## Point defects in crystals that contain scandium: outward shift of the neighbours, maximum shift of a host atom and gap between filled and empty levels

PBEsol calculations in GPAW 26.7.0 gave the outward shift of the neighbours, maximum shift of a host atom and gap between filled and empty levels listed here for 11 point defects in crystals that contain scandium.

| crystal | crystal structure | defect | mean outward shift of neighbours (Å) | max. shift of a host atom (Å) | gap between filled and empty levels (eV) |
|---|---|---|---|---|---|
| ScNbSi2Te8 | Cm | Si vacancy (next to 1 Sc and 3 Te), cell of 35 atoms | −0.01 | 0.2 | 0.000 |
| ScAl3O6 | R3 | Al vacancy (site 3 of 3), cell of 39 atoms | 0.18 | 0.4 | 0.000 |
| ScAlIn2N4 | Cmmm | N vacancy (next to 1 Al, 4 In and 1 Sc), cell of 31 atoms | −0.01 | 0.2 | 0.000 |
| ScAl2InO6 | R3 | In vacancy, cell of 39 atoms | 0.13 | 0.2 | 0.000 |
| ScAl2InN4 | P2/m | N vacancy (next to 3 Al, 1 In and 2 Sc), cell of 31 atoms | 0.05 | 0.3 | 0.000 |
| Sc2AlInO6 | R3 | In vacancy, cell of 39 atoms | 0.18 | 0.4 | 0.089 |
| ScAlTeC | R3m | Sc vacancy, cell of 27 atoms | 0.67 | 0.7 | 0.261 |
| ScBiSb2Te6 | – | Te vacancy (site 3 of 6), sheet, cell of 19 atoms | −0.06 | 0.7 | 0.300 |
| ScAl2GaSe6 | R3 | Ga-on-Al antisite (site 1 of 2), cell of 40 atoms | 0.03 | 0.1 | 0.591 |
| ScGeBiTe4 | – | Te vacancy (next to 3 Ge and 3 Sc), sheet, cell of 27 atoms | −0.10 | 0.6 | 0.670 |
| ScAlInN3 | P3m1 | Sc-on-Al antisite, −1.5% biaxial strain in the (0001) plane, cell of 24 atoms | 0.07 | 0.1 | 1.270 |

In this table, gap between filled and empty levels and outward shift of the neighbours show no clear relation.